I calculated the maximum zone-centre phonon frequency without LO shift, formation energy and mean nearest-neighbour distance of 8 crystals that contain gallium with PBEsol, running VASP 6.6.1, and set out the values in the table below.

```
crystal          max. phonon at Γ, no LO shift (cm⁻¹)  formation energy (eV/atom)  mean nearest-neighbour distance (Å)
KGaSiO4 (P6_3)                                   1079                       -2.42                               1.8433
Ga3SbN4 (P-43m)                                   550                       -0.08                               2.0160
Y2ScGaN4 (P4mm)                                   731                       -1.39                               2.1602
GaRu2P (P2_1)                                     441                       -0.46                               2.3405
ScGaAsP (R3m)                                     333                       -0.55                               2.4356
CaGa6 (Pm-3m)                                     371                        0.20                               2.5929
GaIn3 (Cmmm)                                      127                        0.02                               3.0467
Na2GaIn (F-43m)                                   185                       -0.09                               3.0651
```

The maximum zone-centre phonon frequency without LO shift ranges from 127 cm⁻¹ for GaIn3 to 1079 cm⁻¹ for KGaSiO4. On the whole, crystals with a higher maximum zone-centre phonon frequency without LO shift have a smaller mean nearest-neighbour distance, although there are exceptions. Consider Y2ScGaN4 and Ga3SbN4. The maximum zone-centre phonon frequency without LO shift is 731 cm⁻¹ for Y2ScGaN4 and 550 cm⁻¹ for Ga3SbN4, so Y2ScGaN4 has the higher maximum zone-centre phonon frequency without LO shift. Its mean nearest-neighbour distance, however, is larger: 2.1602 Å, as against 2.0160 Å.